The table lists the density, maximum zone-centre phonon frequency without LO shift and minimum optical phonon frequency of 18 crystals that contain molybdenum, calculated with PET-OMAD-S+D3(BJ) in UPET. The mean atomic mass is not a calculated result. It follows from the formula.

```json
[
  {"crystal": "MoTeSe (Pm)", "density (g/cm³)": 7.974, "max. phonon at Γ, no LO shift (cm⁻¹)": 324.87, "min. optical phonon at Γ (cm⁻¹)": 102.3, "mean atomic mass (u)": 100.84},
  {"crystal": "MoTeSe (P-3m1)", "density (g/cm³)": 8.076, "max. phonon at Γ, no LO shift (cm⁻¹)": 325.23, "min. optical phonon at Γ (cm⁻¹)": 33.1, "mean atomic mass (u)": 100.84},
  {"crystal": "MoTeSe (Cm)", "density (g/cm³)": 8.048, "max. phonon at Γ, no LO shift (cm⁻¹)": 325.98, "min. optical phonon at Γ (cm⁻¹)": 32.4, "mean atomic mass (u)": 100.84},
  {"crystal": "MoTeSe (P6_3mc)", "density (g/cm³)": 8.129, "max. phonon at Γ, no LO shift (cm⁻¹)": 328.30, "min. optical phonon at Γ (cm⁻¹)": 38.1, "mean atomic mass (u)": 100.84},
  {"crystal": "WMoSe4 (Pmmn)", "density (g/cm³)": 8.792, "max. phonon at Γ, no LO shift (cm⁻¹)": 348.25, "min. optical phonon at Γ (cm⁻¹)": 31.3, "mean atomic mass (u)": 99.28},
  {"crystal": "Mo2TeSe3 (P3m1)", "density (g/cm³)": 7.843, "max. phonon at Γ, no LO shift (cm⁻¹)": 348.65, "min. optical phonon at Γ (cm⁻¹)": 33.5, "mean atomic mass (u)": 92.74},
  {"crystal": "WMoSe4 (P-6m2)", "density (g/cm³)": 8.792, "max. phonon at Γ, no LO shift (cm⁻¹)": 357.80, "min. optical phonon at Γ (cm⁻¹)": 31.7, "mean atomic mass (u)": 99.28},
  {"crystal": "MoSe2 (P6_3/mmc)", "density (g/cm³)": 7.530, "max. phonon at Γ, no LO shift (cm⁻¹)": 357.82, "min. optical phonon at Γ (cm⁻¹)": 33.9, "mean atomic mass (u)": 84.63},
  {"crystal": "Mo4Te5S3 (Pm)", "density (g/cm³)": 7.466, "max. phonon at Γ, no LO shift (cm⁻¹)": 402.46, "min. optical phonon at Γ (cm⁻¹)": 30.0, "mean atomic mass (u)": 93.17},
  {"crystal": "WMoTe2S2 (Cm)", "density (g/cm³)": 8.594, "max. phonon at Γ, no LO shift (cm⁻¹)": 409.04, "min. optical phonon at Γ (cm⁻¹)": 135.9, "mean atomic mass (u)": 99.85},
  {"crystal": "WMo2Se4S2 (Cm)", "density (g/cm³)": 7.793, "max. phonon at Γ, no LO shift (cm⁻¹)": 414.84, "min. optical phonon at Γ (cm⁻¹)": 97.8, "mean atomic mass (u)": 83.97},
  {"crystal": "Mo2TeSe2S (P3m1)", "density (g/cm³)": 7.414, "max. phonon at Γ, no LO shift (cm⁻¹)": 420.92, "min. optical phonon at Γ (cm⁻¹)": 33.2, "mean atomic mass (u)": 84.92},
  {"crystal": "WMo2Si6 (C222)", "density (g/cm³)": 7.826, "max. phonon at Γ, no LO shift (cm⁻¹)": 429.78, "min. optical phonon at Γ (cm⁻¹)": 166.1, "mean atomic mass (u)": 60.47},
  {"crystal": "WMoSe2S2 (Pm)", "density (g/cm³)": 7.888, "max. phonon at Γ, no LO shift (cm⁻¹)": 431.89, "min. optical phonon at Γ (cm⁻¹)": 32.6, "mean atomic mass (u)": 83.64},
  {"crystal": "W2MoTeS5 (Cm)", "density (g/cm³)": 7.861, "max. phonon at Γ, no LO shift (cm⁻¹)": 439.50, "min. optical phonon at Γ (cm⁻¹)": 102.0, "mean atomic mass (u)": 83.50},
  {"crystal": "Mo2SeS3 (P3m1)", "density (g/cm³)": 6.028, "max. phonon at Γ, no LO shift (cm⁻¹)": 460.46, "min. optical phonon at Γ (cm⁻¹)": 37.9, "mean atomic mass (u)": 61.18},
  {"crystal": "WMo3S8 (P-6m2)", "density (g/cm³)": 6.168, "max. phonon at Γ, no LO shift (cm⁻¹)": 469.79, "min. optical phonon at Γ (cm⁻¹)": 25.5, "mean atomic mass (u)": 60.68},
  {"crystal": "CaMoO4 (I4_1/a)", "density (g/cm³)": 4.461, "max. phonon at Γ, no LO shift (cm⁻¹)": 870.71, "min. optical phonon at Γ (cm⁻¹)": 103.0, "mean atomic mass (u)": 33.34}
]
```

On the whole, the mean atomic mass is lower where the maximum zone-centre phonon frequency without LO shift is higher. The tendency does not hold for WMoTe2S2 and Mo2TeSe3. Although WMoTe2S2 has the higher maximum zone-centre phonon frequency without LO shift of the two (409.04 cm⁻¹, 348.65 cm⁻¹), its mean atomic mass of 99.85 u is higher than the 92.74 u of Mo2TeSe3.

W2MoTeS5 and WMo2Si6 are a further exception. W2MoTeS5 has the higher maximum zone-centre phonon frequency without LO shift (439.50 cm⁻¹ against 429.78 cm⁻¹), yet its mean atomic mass of 83.50 u is higher than that of WMo2Si6, which is 60.47 u. The mean maximum zone-centre phonon frequency without LO shift is 370.42 cm⁻¹ over the 12 crystals that contain selenium and 503.55 cm⁻¹ over the remainder.